## Crystals of space group P-6m2: mean nearest-neighbour distance, formation energy and density of states near the Fermi level

For 15 crystals of space group P-6m2 we calculated the mean nearest-neighbour distance, formation energy and density of states near the Fermi level with PBE, using VASP 6.6.1. The results are collected in the table below. Unlike the other columns, the mean atomic mass is obtained from the formula rather than from the calculations.

```json
[
  {"crystal": "Ti4AlInN2", "mean atomic mass (u)": 45.2, "mean nearest-neighbour distance (Å)": 2.298, "formation energy (eV/atom)": -1.127, "DOS within 0.2 eV of the Fermi level (states/eV per atom)": 0.503},
  {"crystal": "Ti4ZnSnC2", "mean atomic mass (u)": 49.9, "mean nearest-neighbour distance (Å)": 2.327, "formation energy (eV/atom)": -0.673, "DOS within 0.2 eV of the Fermi level (states/eV per atom)": 0.463},
  {"crystal": "Zr2NbN3", "mean atomic mass (u)": 52.9, "mean nearest-neighbour distance (Å)": 2.272, "formation energy (eV/atom)": -1.287, "DOS within 0.2 eV of the Fermi level (states/eV per atom)": 0.589},
  {"crystal": "Mo2SiC", "mean atomic mass (u)": 58.0, "mean nearest-neighbour distance (Å)": 2.298, "formation energy (eV/atom)": -0.124, "DOS within 0.2 eV of the Fermi level (states/eV per atom)": 0.399},
  {"crystal": "Sc4GaIn", "mean atomic mass (u)": 60.7, "mean nearest-neighbour distance (Å)": 2.924, "formation energy (eV/atom)": -0.414, "DOS within 0.2 eV of the Fermi level (states/eV per atom)": 1.345},
  {"crystal": "ZnAgSi", "mean atomic mass (u)": 67.1, "mean nearest-neighbour distance (Å)": 2.602, "formation energy (eV/atom)": 0.248, "DOS within 0.2 eV of the Fermi level (states/eV per atom)": 0.227},
  {"crystal": "ZrTiGe2", "mean atomic mass (u)": 71.1, "mean nearest-neighbour distance (Å)": 2.651, "formation energy (eV/atom)": -0.612, "DOS within 0.2 eV of the Fermi level (states/eV per atom)": 0.230},
  {"crystal": "BaCaZn2Ge2", "mean atomic mass (u)": 75.6, "mean nearest-neighbour distance (Å)": 2.798, "formation energy (eV/atom)": -0.485, "DOS within 0.2 eV of the Fermi level (states/eV per atom)": 0.371},
  {"crystal": "Co4GeBi", "mean atomic mass (u)": 86.2, "mean nearest-neighbour distance (Å)": 2.433, "formation energy (eV/atom)": 0.298, "DOS within 0.2 eV of the Fermi level (states/eV per atom)": 1.178},
  {"crystal": "Fe3Mo3Sn2", "mean atomic mass (u)": 86.6, "mean nearest-neighbour distance (Å)": 2.617, "formation energy (eV/atom)": 0.158, "DOS within 0.2 eV of the Fermi level (states/eV per atom)": 0.521},
  {"crystal": "GaNi3Bi", "mean atomic mass (u)": 91.0, "mean nearest-neighbour distance (Å)": 2.440, "formation energy (eV/atom)": 0.056, "DOS within 0.2 eV of the Fermi level (states/eV per atom)": 0.639},
  {"crystal": "Hf4AlCdC2", "mean atomic mass (u)": 109.7, "mean nearest-neighbour distance (Å)": 2.473, "formation energy (eV/atom)": -0.667, "DOS within 0.2 eV of the Fermi level (states/eV per atom)": 0.454},
  {"crystal": "Mn2BiSb", "mean atomic mass (u)": 110.2, "mean nearest-neighbour distance (Å)": 2.784, "formation energy (eV/atom)": 0.084, "DOS within 0.2 eV of the Fermi level (states/eV per atom)": 0.538},
  {"crystal": "Pt4Si3Pb3", "mean atomic mass (u)": 148.6, "mean nearest-neighbour distance (Å)": 2.572, "formation energy (eV/atom)": -0.221, "DOS within 0.2 eV of the Fermi level (states/eV per atom)": 0.459},
  {"crystal": "NiIr5", "mean atomic mass (u)": 170.0, "mean nearest-neighbour distance (Å)": 2.661, "formation energy (eV/atom)": 0.072, "DOS within 0.2 eV of the Fermi level (states/eV per atom)": 1.347}
]
```

NiIr5 shows the highest density of states near the Fermi level (1.347 states/eV per atom) and ZnAgSi the lowest (0.227 states/eV per atom). Within this set, the density of states near the Fermi level does not vary with the mean atomic mass in any systematic way.

The mean atomic mass of Co4GeBi (86.2 u) is close to that of Fe3Mo3Sn2 (86.6 u), whereas their densities of states near the Fermi level differ appreciably (1.178 states/eV per atom and 0.521 states/eV per atom). Crystals that contain zinc, of which there are 3, show a mean density of states near the Fermi level of 0.354 states/eV per atom, against 0.683 states/eV per atom for the rest of the table.